This table gives 12 films with (001) faces that contain oxygen and their ionisation energy, band gap and electron affinity. All values come from LDA calculations run in VASP. The geometries come from an earlier relaxation with r2SCAN.

```
crystal,crystal structure,film,ionisation energy (eV),band gap (eV),electron affinity (eV)
Y2HfO5(001),Cmcm,16.1 Å,4.7,3.14,1.57
AuO(001),C2/c,5.1 Å,6.5,0.17,6.32
Al4GeO8(001),C2/m,22.7 Å,6.9,2.16,4.73
ThGeO4(001),I4_1/a,14.3 Å,7.1,3.78,3.29
NaBrO3(001),P2_13,13.3 Å,7.1,4.43,2.65
BaWO4(001),I4_1/a,12.5 Å,7.2,4.43,2.77
TiO2(001),C2/m,12.5 Å,7.2,2.42,4.83
Hf2N2O(001),C2/c,7.2 Å,7.4,2.96,4.39
BiPO4(001),Cmcm,14.4 Å,7.5,3.73,3.76
HfO2(001),P2_1/c,7.9 Å,7.5,4.08,3.44
CsReO4(001),I4_1/amd,11.0 Å,7.7,4.14,3.54
GeO2(001),P4_12_12,10.8 Å,8.3,2.12,6.14
```

The ionisation energy does not follow the electron affinity in any clear way here. The ionisation energy ranges from 4.7 eV for Y2HfO5(001) to 8.3 eV for GeO2(001).